### Exercise: density and volume per atom for a set of crystals that contain strontium

We begin with a table of 12 crystals that contain strontium, giving the density and volume per atom of each as calculated with PBE in the program GPAW.

```json
[
  {"crystal": "SrTaO3 (cubic perovskite)", "density (g/cm³)": 7.82, "volume per atom (Å³)": 13.450},
  {"crystal": "Sr2TaVO6 (P4/mmm)", "density (g/cm³)": 6.51, "volume per atom (Å³)": 12.825},
  {"crystal": "SrGa3 (Cu3Au type)", "density (g/cm³)": 5.29, "volume per atom (Å³)": 23.293},
  {"crystal": "Sr2GaIn2Pb (P3m1)", "density (g/cm³)": 5.98, "volume per atom (Å³)": 31.560},
  {"crystal": "Sr2NiTeO6 (Immm)", "density (g/cm³)": 5.09, "volume per atom (Å³)": 14.915},
  {"crystal": "SrAl2Ga2 (I4/mmm)", "density (g/cm³)": 4.30, "volume per atom (Å³)": 21.705},
  {"crystal": "Sr2Zr2Bi3Cl3 (Amm2)", "density (g/cm³)": 5.48, "volume per atom (Å³)": 33.087},
  {"crystal": "BaSrZrTiO6 (F-43m)", "density (g/cm³)": 5.59, "volume per atom (Å³)": 13.667},
  {"crystal": "Ba3SrSb2 (Immm)", "density (g/cm³)": 4.79, "volume per atom (Å³)": 42.910},
  {"crystal": "SrTi2PbO6 (Pmm2)", "density (g/cm³)": 5.81, "volume per atom (Å³)": 13.895},
  {"crystal": "SrCa3 (Cu3Au type)", "density (g/cm³)": 1.91, "volume per atom (Å³)": 45.167},
  {"crystal": "Ba2SrTi3O9 (Cmmm)", "density (g/cm³)": 5.62, "volume per atom (Å³)": 12.808}
]
```

Crystals with a larger volume per atom tend, on the whole, to have a lower density. This does not hold for every pair. Although the volume per atom of Sr2GaIn2Pb (31.560 Å³) is larger than that of Sr2NiTeO6 (14.915 Å³), the density of Sr2GaIn2Pb is higher: 5.98 g/cm³ against 5.09 g/cm³. Although Sr2GaIn2Pb has the larger volume per atom, it is the denser of the two because its atoms are heavier on average: 113.63 u against 45.75 u for Sr2NiTeO6. Since density is the mean atomic mass divided by the volume per atom, this accounts for the difference entirely. A further case runs against the trend. For Sr2Zr2Bi3Cl3 the volume per atom is 33.087 Å³ and for SrAl2Ga2 it is 21.705 Å³, so Sr2Zr2Bi3Cl3 has the larger volume per atom. Even so, the density of Sr2Zr2Bi3Cl3, 5.48 g/cm³, is higher than the 4.30 g/cm³ of SrAl2Ga2. Why should Sr2Zr2Bi3Cl3 be denser than SrAl2Ga2 when its atoms occupy more room? The answer lies wholly in the masses: its atoms average 109.10 u, those of SrAl2Ga2 only 56.21 u. As density is mean atomic mass over volume per atom, the heavier atoms win.